The table lists the Fermi velocity, lattice parameter c and density of 10 crystals of space group R3m that contain carbon, calculated with r2SCAN+SOC in the unnamed code. The mean atomic mass is not a result of the calculations but follows directly from the formula.

| crystal | mean atomic mass (u) | mean Fermi velocity (×10⁵ m/s) | c (Å) | density (g/cm³) |
|---|---|---|---|---|
| Hf2InC | 121.0 | 6.581 | 22.315 | 11.43 |
| Nb2GaC | 66.9 | 4.939 | 20.578 | 7.71 |
| Ta2GaC | 110.9 | 5.228 | 20.541 | 13.05 |
| V2GaC | 45.9 | 3.251 | 19.389 | 6.49 |
| MoGeC2 | 48.2 | 3.236 | 17.037 | 6.40 |
| MoSiC2 | 37.0 | 3.139 | 16.682 | 5.30 |
| TaMoC2 | 75.2 | 3.817 | 16.326 | 9.38 |
| ZrHfCN | 73.9 | 8.769 | 16.016 | 9.98 |
| ZrNbCN | 52.5 | 6.699 | 15.807 | 7.43 |
| HfTaCN | 96.4 | 7.723 | 15.665 | 14.02 |

The Fermi velocity and the density mostly rise together: crystals with a higher Fermi velocity usually show a higher density. ZrHfCN and Ta2GaC depart from this pattern. The Fermi velocity is higher for ZrHfCN (8.769 ×10⁵ m/s) than for Ta2GaC (5.228 ×10⁵ m/s), yet the density of ZrHfCN, at 9.98 g/cm³, is lower than the 13.05 g/cm³ found for Ta2GaC.

Whether every one of these crystals can actually be made is not settled by such calculations. Some are known only on paper.